## Net spin moment per atom and band gap of crystals of space group P-31m

We calculated the net spin moment per atom and band gap of 6 crystals of space group P-31m with PBEsol. The runs were done in Quantum ESPRESSO. The table shows the results. The calculations do not give the mean atomic mass. The formula does.

| crystal | net moment per atom (μB) | mean atomic mass (u) | band gap (eV) |
|---|---|---|---|
| Li2MnF6 | 0.3 | 20.3 | 2.13 |
| MnP2O6 | 0.6 | 23.7 | 2.08 |
| MnAs2O6 | 0.6 | 33.4 | 0.31 |
| Al6Co2Ni | 0.1 | 37.6 | 0.00 |
| CrSb2O6 | 0.4 | 43.5 | 0.00 |
| CrAs2O6 | 0.3 | 33.1 | 0.00 |

Mean band gap of the 3 crystals that contain manganese: 1.51 eV. Mean band gap of the others: 0.00 eV. The band gap and the mean atomic mass tend to move in opposite directions. A larger band gap mostly goes with a lower mean atomic mass. Compare MnAs2O6 and CrAs2O6. MnAs2O6 has a larger band gap, 0.31 eV against 0.00 eV. Yet its mean atomic mass is higher, 33.4 u against 33.1 u. PBEsol tends to give band gaps below the measured ones.